Each of the 14 films with (11-20) faces below is given with its minimum direct gap and electron affinity. These were calculated with PBE+D4 in VASP 6.6.1. The crystal structures used here were relaxed beforehand with PBEsol.

```
crystal,crystal structure,film,minimum direct gap (eV),electron affinity (eV)
KCaCO3F(11-20),–,"8 Å, O at the surface",3.92,1.8
KNaI2(11-20),R-3m,9.4 Å,3.45,2.1
K3Ca3C3S2O7F3(11-20),–,"8 Å, S at the surface",3.41,2.1
K3Ca3Se2C3O7F3(11-20),–,"8 Å, Se at the surface",2.80,2.3
LiInAsCl(11-20),R3m,4.2 Å,2.19,3.2
SrAl2Si2(11-20),P-3m1,8.4 Å,0.79,3.2
MgCdTe2(11-20),R3m,9.2 Å,1.97,3.6
GaIn2SbAs2(11-20),P3m1,4.3 Å,1.55,3.7
Cd2SeS(11-20),R3m,4.2 Å,2.03,3.8
GaAs(11-20),wurtzite,12.0 Å,1.16,3.9
GaAlAs2(11-20),P3m1,10.0 Å,1.50,4.0
Al2GaP2N(11-20),P3m1,7.3 Å,1.43,4.2
InN(11-20),wurtzite,3.5 Å,1.28,4.4
In2AsP(11-20),R3m,6.3 Å,0.85,4.5
```

Where the electron affinity is larger, the minimum direct gap is mostly smaller. One exception is GaAlAs2(11-20) against SrAl2Si2(11-20). GaAlAs2(11-20) has the larger electron affinity (4.0 eV against 3.2 eV), but its minimum direct gap is larger: 1.50 eV against 0.79 eV. The minimum direct gap ranges from 0.79 eV for SrAl2Si2(11-20) to 3.92 eV for KCaCO3F(11-20). Crystals that contain potassium, 4 of them, have a mean minimum direct gap of 3.40 eV. The remaining ones have a mean of 1.47 eV.